# Computed defect formation energy and gap between filled and empty levels in germanium interstitials

The defect formation energy and gap between filled and empty levels shown below were computed for 9 germanium interstitials using PBEsol in Quantum ESPRESSO.

| crystal | crystal structure | defect | defect formation energy (eV) | gap between filled and empty levels (eV) |
|---|---|---|---|---|
| Ba3Ge4 | Cmmm | Ge interstitial, cell of 29 atoms | 1.684 | 0.000 |
| GeSiC2 | P6_3mc | Ge interstitial, cell of 33 atoms | 9.347 | 0.000 |
| Si2GeSn | Pmm2 | Ge interstitial, cell of 33 atoms | 2.548 | 0.000 |
| HfSi4GeN8 | I-4 | Ge interstitial, cell of 29 atoms | 4.888 | 0.458 |
| Si2GeN4 | P2_1/m | Ge interstitial, cell of 29 atoms | 5.129 | 0.506 |
| Si3Ge3N8 | R3 | Ge interstitial, cell of 29 atoms | 8.084 | 1.299 |
| Mg4SiGeO8 | P3m1 | Ge interstitial, cell of 29 atoms | 4.411 | 1.408 |
| SiGeSn2O8 | C2 | Ge interstitial, cell of 25 atoms | 0.728 | 1.507 |
| SiGeO4 | C222_1 | Ge interstitial, cell of 25 atoms | 2.842 | 2.388 |

- Of all entries, the Ge interstitial in GeSiC2 shows the highest defect formation energy and the Ge interstitial in SiGeSn2O8 the lowest.
- For these crystals, the defect formation energy and the gap between filled and empty levels appear to vary independently of one another.
- The 3 crystals that contain oxygen have a mean defect formation energy of 2.660 eV, compared with 5.280 eV for the rest.

All defects are taken to be neutral, with energies given for exchange of atoms with the pure elements.